### Electronic permittivity and transverse speed of sound of crystals of space group P3m1 that contain tellurium

Calculations with PBEsol, run in VASP 6.6.1, gave the electronic permittivity and transverse speed of sound of 11 crystals of space group P3m1 that contain tellurium, which are listed in the table.

```
crystal     electronic relative permittivity  transverse speed of sound (km/s)
CaMgTe2                                5.004                             1.147
MgZnTe2                                7.213                             1.818
Mg3Te2Se                               5.385                             1.851
MgZn2Te3                               7.852                             1.907
MgZn2BeTe4                             7.618                             2.030
MgZnBeTe3                              7.382                             2.046
Mg2TeS                                 5.054                             2.092
Mg3TeSeS                               4.949                             2.131
Mg6TeSe3S2                             4.765                             2.195
Mg4TeSeS2                              4.775                             2.229
ZnBeTe2                                8.068                             2.329
```

- Of the crystals in the table, ZnBeTe2 had the highest transverse speed of sound, at 2.329 km/s, and CaMgTe2 the lowest transverse speed of sound, at 1.147 km/s.
- In this table, the electronic permittivity and the transverse speed of sound showed no clear relation.
- CaMgTe2 and Mg2TeS had nearly the same electronic permittivity (5.004 and 5.054) but a clearly different transverse speed of sound: 1.147 km/s against 2.092 km/s.